## Results for crystals of three elements: degree of spin polarisation near the Fermi level, density of states near the Fermi level and maximum atomic spin moment

Below are calculated values for 11 crystals of three elements. The table gives the degree of spin polarisation near the Fermi level, density of states near the Fermi level and maximum atomic spin moment, computed with LDA in FLEUR. The crystal structures were relaxed beforehand with another method, PBE.

| crystal | degree of spin polarisation (%) | DOS within 0.2 eV of the Fermi level (states/eV per atom) | max. spin moment of an atom (μB) |
|---|---|---|---|
| NaVS2 (R-3m) | 96 | 1.096 | 1.769 |
| Mn3ZnTe4 (P-3m1) | 18 | 0.748 | 3.679 |
| KDyS2 (R-3m) | 100 | 3.690 | 4.807 |
| FeCo2Ni (P3m1) | 44 | 1.022 | 2.247 |
| CrMoC2 (R-3m) | 33 | 0.788 | 1.359 |
| VRuN2 (P4/mmm) | 14 | 0.983 | 0.237 |
| Mn3CoTe4 (P-3m1) | 33 | 1.098 | 3.502 |
| HfMoSe4 (P4/mmm) | 47 | 0.601 | 1.321 |
| CoCuPd (P3m1) | 66 | 1.086 | 1.753 |
| NdSn2Pb (P4/mmm) | 87 | 3.865 | 3.376 |
| Fe2CoPd (P-6m2) | 64 | 1.258 | 2.632 |

The highest density of states near the Fermi level belongs to NdSn2Pb, at 3.865 states/eV per atom. The lowest belongs to HfMoSe4, at 0.601 states/eV per atom. Crystals with a higher density of states near the Fermi level mostly have a higher degree of spin polarisation near the Fermi level as well. VRuN2 and HfMoSe4 break the tendency. With 0.983 states/eV per atom, VRuN2 has a higher density of states near the Fermi level than HfMoSe4, which has 0.601 states/eV per atom. Yet the degree of spin polarisation near the Fermi level of VRuN2, 14 %, is lower than that of HfMoSe4, 47 %. Likewise, Mn3CoTe4 and CoCuPd run against the tendency. For Mn3CoTe4, the density of states near the Fermi level is 1.098 states/eV per atom and the degree of spin polarisation near the Fermi level is 33 %. For CoCuPd, the values are 1.086 states/eV per atom and 66 %. So Mn3CoTe4 has the higher density of states near the Fermi level but the lower degree of spin polarisation near the Fermi level. Compare NaVS2 (density of states near the Fermi level 1.096 states/eV per atom, degree of spin polarisation near the Fermi level 96 %) with Mn3CoTe4 (density of states near the Fermi level 1.098 states/eV per atom, degree of spin polarisation near the Fermi level 33 %). The densities of states near the Fermi level nearly match, the degrees of spin polarisation near the Fermi level do not.